## Mean nearest-neighbour distance and interlayer binding energy, sheets that contain bromine

Mean nearest-neighbour distance and interlayer binding energy of 10 sheets that contain bromine, from PBE+D3(BJ) calculations in GPAW.

| crystal | form | mean nearest-neighbour distance (Å) | binding energy of the two layers (J/m²) |
|---|---|---|---|
| NbBrN | turned 180°, Br over Br | 2.28 | 0.484 |
| ZrAsBr | parallel, As over As | 2.69 | 0.368 |
| InBiPBr | parallel, Bi over Br | 2.83 | 0.297 |
| ZrTiBr2 | parallel, Br over Br | 2.69 | 0.293 |
| GaCBr | parallel, Br over Ga | 2.08 | 0.285 |
| Hf2IBrN2 | parallel, I over Br | 2.42 | 0.248 |
| NiBr2 | parallel, Br over Ni | 2.53 | 0.239 |
| PtBrCl | parallel, Br over Cl | 2.56 | 0.235 |
| NiBrCl | turned 180°, Cl over Ni | 2.44 | 0.233 |
| Zn2PBr | turned 180°, Br over P | 2.36 | 0.204 |

Interlayer binding energy shows no clear dependence on mean nearest-neighbour distance among these crystals. Of all entries, NbBrN has the highest interlayer binding energy and Zn2PBr the lowest interlayer binding energy, with 0.484 J/m² and 0.204 J/m².